Here we turn to 7 sheets that contain sulfur. Their interlayer binding energy and mean nearest-neighbour distance, as calculated with rev-vdW-DF2 in Quantum ESPRESSO 7.5, are listed in the table that follows.

```
crystal                         form  binding energy of the two layers (J/m²)  mean nearest-neighbour distance (Å)
HfSeS        turned 180°, Se over Hf                                   0.2720                                 2.59
SnTeS         turned 180°, Te over S                                   0.2085                                 2.75
SnSeS            parallel, Se over S                                   0.1614                                 2.64
MoSeS      parallel, S over a hollow                                   0.3473                                 2.45
WS2               parallel, S over W                                   0.3466                                 2.42
TaS2     parallel, S over a deeper S                                   0.4229                                 2.47
In2SeS           parallel, S over Se                                   0.1518                                 2.60
```

In the table, SnTeS has the largest mean nearest-neighbour distance and WS2 the smallest, with values of 2.75 Å and 2.42 Å respectively. We can see a general tendency here: where the mean nearest-neighbour distance is larger, the interlayer binding energy is mostly lower. The tendency does not hold for SnTeS and In2SeS. With a larger mean nearest-neighbour distance (2.75 Å against 2.60 Å), SnTeS still has a higher interlayer binding energy (0.2085 J/m² against 0.1518 J/m²). Another case of this kind is TaS2 set beside WS2: the mean nearest-neighbour distance of TaS2 is larger (2.47 Å versus 2.42 Å), whereas its interlayer binding energy is higher, 0.4229 J/m² against 0.3466 J/m² for WS2. Although the mean nearest-neighbour distance of HfSeS, 2.59 Å, is close to that of In2SeS, 2.60 Å, the interlayer binding energy of the two is clearly different: 0.2720 J/m² against 0.1518 J/m².